### Crystals of three elements: calculated band gaps

For 9 crystals of three elements, the band gaps listed in the table are results of calculations carried out with VASP 6.6.1 at the HSE12s level. Structural relaxation preceded the calculations and was performed with HSE06+D3. Unlike the other entries, the mean atomic mass is taken from the formula rather than from the calculations.

```
crystal            band gap (eV)  mean atomic mass (u)
H3CF (P2_1/c)                9.3                  6.81
SiH3F (P2_1/c)               7.8                 10.02
GeSeS (Pc)                   2.8                 61.22
GeSeS (P2_1/c)               2.8                 61.22
Ca2Al2Se5 (P-3m1)            1.8                 58.78
Al2Cd2Se5 (P-3m1)            1.4                 74.85
Zn2Al2Se5 (P-3m1)            1.3                 64.40
SiSeS (P2/m)                 1.2                 46.37
As2Te2S (R-3m)               1.0                 87.42
```

The data suggest that the mean atomic mass is generally lower in crystals whose band gap is larger. One departure from the trend concerns GeSeS (Pc) and SiSeS. Although the band gap of GeSeS (Pc) is larger, at 2.8 eV compared with 1.2 eV, its mean atomic mass is higher, 61.22 u against 46.37 u. The band gap spans the range from 1.0 eV for As2Te2S to 9.3 eV for H3CF.